### Crystals with the cubic perovskite structure that contain oxygen: volume per atom, density and minimum direct gap

For 6 crystals with the cubic perovskite structure that contain oxygen, the volume per atom, density and minimum direct gap were calculated in GPAW at the SCAN level and are listed in the table.

<table>
<tr><th>crystal</th><th>volume per atom (Å³)</th><th>density (g/cm³)</th><th>minimum direct gap (eV)</th></tr>
<tr><td>SrHfO3</td><td>13.88</td><td>7.5</td><td>4.6</td></tr>
<tr><td>KTaO3</td><td>12.64</td><td>7.0</td><td>3.2</td></tr>
<tr><td>HfPbO3</td><td>14.01</td><td>10.3</td><td>2.8</td></tr>
<tr><td>SrTiO3</td><td>11.95</td><td>5.1</td><td>2.7</td></tr>
<tr><td>HfSnO3</td><td>13.90</td><td>8.2</td><td>2.1</td></tr>
<tr><td>HfGeO3</td><td>13.50</td><td>7.4</td><td>2.1</td></tr>
</table>

Of all entries, HfPbO3 reaches the largest volume per atom with 14.01 Å³, while SrTiO3 stays at 11.95 Å³, the smallest value listed. The sequence of crystals is the same whether one sorts by density or by volume per atom.